Table of volume per atom and density for crystals of space group Pnnm

Calculated values, PBE in VASP 6.6.1: volume per atom and density for 20 crystals of space group Pnnm, one row per crystal. Mean atomic masses follow from the formulas alone.

| crystal | volume per atom (Å³) | mean atomic mass (u) | density (g/cm³) |
|---|---|---|---|
| Rb2Sn | 59.78 | 96.55 | 2.68 |
| CsSi2 | 36.15 | 63.03 | 2.90 |
| PdCl4 | 27.54 | 49.64 | 2.99 |
| Ga2S | 22.54 | 57.17 | 4.21 |
| Sr2W | 35.02 | 119.69 | 5.68 |
| SiSb2 | 26.04 | 90.54 | 5.77 |
| In2Sb | 33.53 | 117.13 | 5.80 |
| Sn2F | 23.96 | 85.47 | 5.92 |
| Sn2Sb | 32.97 | 119.73 | 6.03 |
| V2O | 10.61 | 39.29 | 6.15 |
| Sb2As | 28.10 | 106.15 | 6.27 |
| SnO2 | 12.61 | 50.24 | 6.62 |
| Pd2Br | 19.59 | 97.58 | 8.27 |
| RuSb2 | 21.77 | 114.86 | 8.76 |
| PtF2 | 14.66 | 77.69 | 8.80 |
| ReBi2 | 25.55 | 201.39 | 13.09 |
| Hf2O | 15.38 | 124.33 | 13.42 |
| Pt2As | 17.14 | 155.03 | 15.02 |
| Ta2N | 13.46 | 125.30 | 15.46 |
| BeRe2 | 12.95 | 127.14 | 16.30 |

- The volume per atom and the density tend to move in opposite directions in this table, although a few rows break the pattern.
- Compare ReBi2 and V2O. The volume per atom of ReBi2 is larger (25.55 Å³ against 10.61 Å³), and still its density is higher (13.09 g/cm³ against 6.15 g/cm³).
- ReBi2 is the denser of the two even though its volume per atom is larger. The reason is that its atoms are heavier on average, 201.39 u against 39.29 u for V2O.
- There is one more case of this kind. Although the volume per atom of Sn2Sb (32.97 Å³) is larger than that of Ga2S (22.54 Å³), the density of Sn2Sb is higher, 6.03 g/cm³ compared with 4.21 g/cm³ for Ga2S.
- For Sn2Sb the mean atomic mass is 119.73 u, against 57.17 u for Ga2S. This is why Sn2Sb is denser, even with its larger volume per atom.
- Averaged over the 3 crystals that contain oxygen, the volume per atom is 12.87 Å³. For the rest it is 26.51 Å³.
- Rb2Sn has the largest volume per atom in the table (59.78 Å³), and V2O has the smallest volume per atom (10.61 Å³).
- Similar volume per atom, different density: SiSb2 has 26.04 Å³ and 5.77 g/cm³, ReBi2 has 25.55 Å³ and 13.09 g/cm³.